The data set covers 10 crystals that contain molybdenum. Their band gaps are computed values, from PBE calculations run in CP2K. The crystal structures had been relaxed beforehand with PBE+D3(BJ), not with the method used for these calculations. The mean atomic mass is not a calculated result. It follows directly from the chemical formula.

| crystal | structure | band gap (eV) | mean atomic mass (u) |
|---|---|---|---|
| WMo3Se3S5 | Pm | 0.75 | 72 |
| Ta2WMoS8 | P3m1 | 0.00 | 75 |
| ReMo3S8 | Pmm2 | 0.00 | 61 |
| V2WMoS8 | P3m1 | 0.00 | 53 |
| MoSeS | P3m1 | 0.30 | 69 |
| TaW2MoS8 | P3m1 | 0.00 | 75 |
| W2Mo2Se7S | P3m1 | 0.54 | 95 |
| W3MoSe2S6 | P3m1 | 0.67 | 83 |
| TaMo2SbO11 | R3m | 2.71 | 45 |
| TaWMo2S8 | P3m1 | 0.00 | 68 |

Across these entries, mean atomic mass does not follow band gap in any obvious way. Users should expect the PBE band gaps to be smaller, as a rule, than measured values.